# Calculated outward shift of the neighbours and maximum shift of a host atom for point defects in crystals that contain silicon

This table gathers calculated outward shift of the neighbours and maximum shift of a host atom for 12 point defects in crystals that contain silicon. The calculations were done in SevenNet with SevenNet-l3i5+D3(BJ).

```
crystal,crystal structure,defect,mean outward shift of neighbours (Å),max. shift of a host atom (Å)
Hf3Si3N8,R3,"N vacancy (next to 2 Si), cell of 27 atoms",-0.10,0.2
Si5SnC6,P31m,"C vacancy (site 3 of 3), cell of 35 atoms",-0.01,0.5
SiC,I-4m2,"C-on-Si antisite, +1% biaxial strain in the (001) plane, cell of 32 atoms",-0.18,0.2
TiSiC2,P6_3mc,"C vacancy (next to 1 Si and 3 Ti), cell of 31 atoms",-0.12,0.2
SiGeO4,P-42_1m,"O vacancy (next to 1 Ge and 2 Si), cell of 23 atoms",-0.01,0.4
SiSe2,Ibam,"Se-on-Si antisite, cell of 36 atoms",0.16,0.6
Ti2Si3C5,R3m,"Ti vacancy (site 1 of 2), cell of 39 atoms",0.05,0.2
SiGeSnN4,Cc,"N vacancy (site 1 of 4), cell of 27 atoms",-0.08,0.4
CrSi2,P6_422,"Si-on-Cr antisite, cell of 27 atoms",0.06,0.1
Si4SnC5,Cm,"C vacancy (site 3 of 5), cell of 29 atoms",-0.01,0.1
Si2GeO6,C2,"Ge vacancy, cell of 35 atoms",-0.05,0.2
SiGe4SnN8,P1,"Si-on-Ge antisite (site 3 of 4), cell of 28 atoms",-0.09,0.1
```

For these crystals, the outward shift of the neighbours and the maximum shift of a host atom seem to vary independently of each other. Of the crystals in the table, the Se-on-Si antisite in SiSe2 has the largest outward shift of the neighbours, at 0.16 Å, and the C-on-Si antisite in SiC has the smallest outward shift of the neighbours, at -0.18 Å.